Listed below are the surface energy, density of states near the Fermi level and mean nearest-neighbour distance of 14 films that contain silicon. The values were calculated with Quantum ESPRESSO 7.5 at the PBE level.

```
crystal,crystal structure,film,surface energy (J/m²),DOS within 0.2 eV of the Fermi level (states/eV per atom),mean nearest-neighbour distance (Å)
TiSi(010),Pnma,11.0 Å,1.9,0.579,2.462
WSiGe(110),I4mm,7.0 Å,1.9,0.657,2.552
Pt2SiGe(100),Pmma,7.5 Å,0.6,0.303,2.471
VSi(010),Amm2,7.5 Å,2.1,0.704,2.471
W2MoSi6(001),Immm,14.5 Å,2.7,0.434,2.586
TiSi2(001),Cmcm,7.2 Å,1.6,0.458,2.466
WSi2(101),I4/mmm,14.9 Å,2.1,0.377,2.583
CoNi2Si6(001),Immm,11.4 Å,1.3,0.231,2.316
CoNiSiGe(100),P2_1,13.7 Å,0.8,0.549,2.337
TiNiSi(100),Pnma,9.2 Å,2.7,0.692,2.380
CoNiSi2(010),Pmc2_1,5.8 Å,2.9,0.772,2.229
Co2NiSi6(101),I4/mmm,14.8 Å,1.6,0.348,2.302
CoAuSi4(11-20),R-3m,3.9 Å,1.1,0.505,2.290
Pd2Si(10-10),P-62m,11.3 Å,1.4,0.280,2.435
```

The upper end of the mean nearest-neighbour distance range is occupied by W2MoSi6(001) (2.586 Å) and the lower end by CoNiSi2(010) (2.229 Å). For the crystals considered here, surface energy and mean nearest-neighbour distance vary largely independently of each other.